Crystals of space group I-4m2, volume per atom and formation energy

For 16 crystals of space group I-4m2 I ran PBE calculations in GPAW to get the volume per atom and formation energy. The values are in the table. I took the mean atomic mass from the formula, not from the calculations.

| crystal | volume per atom (Å³) | formation energy (eV/atom) | mean atomic mass (u) |
|---|---|---|---|
| PbBi2Te4 | 37.0 | -0.1589 | 162.22 |
| Ga2InSb3 | 31.9 | -0.1460 | 103.26 |
| Cd2HgSe3 | 30.0 | -0.4994 | 110.39 |
| YSnSbS4 | 25.0 | -0.8860 | 65.37 |
| GaIn | 24.0 | 0.0862 | 92.27 |
| AlGa2As3 | 23.9 | -0.3894 | 65.20 |
| InGeSbS4 | 22.8 | -0.2539 | 62.49 |
| GaGeSbS4 | 21.7 | -0.2235 | 56.05 |
| SrZnPdSi2 | 18.8 | -0.5377 | 63.12 |
| GaSi | 17.4 | 0.2716 | 48.90 |
| KAlF4 | 16.6 | -3.2229 | 23.68 |
| TiMoC | 13.0 | -0.4327 | 51.94 |
| ZrGeO4 | 12.7 | -2.4343 | 37.98 |
| WMoC | 12.4 | -0.0829 | 97.27 |
| TiSi2C3 | 11.5 | -0.1076 | 23.34 |
| ScTaSi2O8 | 10.7 | -2.8807 | 34.17 |

- The volume per atom of PbBi2Te4, 37.0 Å³, is the largest volume per atom here, while that of ScTaSi2O8, 10.7 Å³, is the smallest volume per atom.
- I see a tendency for the mean atomic mass to be higher where the volume per atom is larger.
- I note GaGeSbS4 as an exception. Against WMoC, it has the larger volume per atom (21.7 Å³ against 12.4 Å³), while its mean atomic mass is lower (56.05 u against 97.27 u).
- Averaged over the 3 crystals that contain carbon, the volume per atom is 12.3 Å³. For the rest it is 22.5 Å³.